**Log entry: maximum shift of a host atom and defect formation energy of point defects in crystals that contain silicon**

The table holds 10 point defects in crystals that contain silicon with their maximum shift of a host atom and defect formation energy, all calculated with PET-OMat-S using UPET 0.3.1.

| crystal | crystal structure | defect | max. shift of a host atom (Å) | defect formation energy (eV) |
|---|---|---|---|---|
| GeSiC2 | R3m | Cu interstitial, cell of 29 atoms | 0.12 | 4.0 |
| YPt2Si2 | P4/nmm | Pt-on-Y antisite, cell of 30 atoms | 0.36 | 3.7 |
| WMoSi2Ge2 | C2/m | Mo vacancy, cell of 35 atoms | 0.06 | 3.3 |
| Hf2Si | I4/mcm | Si vacancy, cell of 23 atoms | 0.03 | 3.3 |
| MgSiP2 | I-42d | P vacancy, cell of 31 atoms | 0.35 | 2.7 |
| CoNiSi2 | Pmc2_1 | Si vacancy (next to 4 Co, 2 Ni and 2 Si), cell of 31 atoms | 0.12 | 2.7 |
| Pt8Si5Ge3 | Pm | N interstitial, cell of 33 atoms | 0.36 | 1.9 |
| ZrTiWSi6 | P2 | Si vacancy (next to 9 Si, 1 Ti, 1 W and 3 Zr), cell of 35 atoms | 0.10 | 1.8 |
| LaRu2Si2 | I4/mmm | Si-on-Ru antisite, cell of 25 atoms | 0.11 | 1.7 |
| PdRuSi4 | R-3m | Si vacancy (4-fold site), cell of 23 atoms | 0.21 | 0.9 |

I get the lowest defect formation energy for the Si vacancy in PdRuSi4 (0.9 eV) and the highest defect formation energy for the Cu interstitial in GeSiC2 (4.0 eV). In these crystals the defect formation energy and the maximum shift of a host atom look unrelated.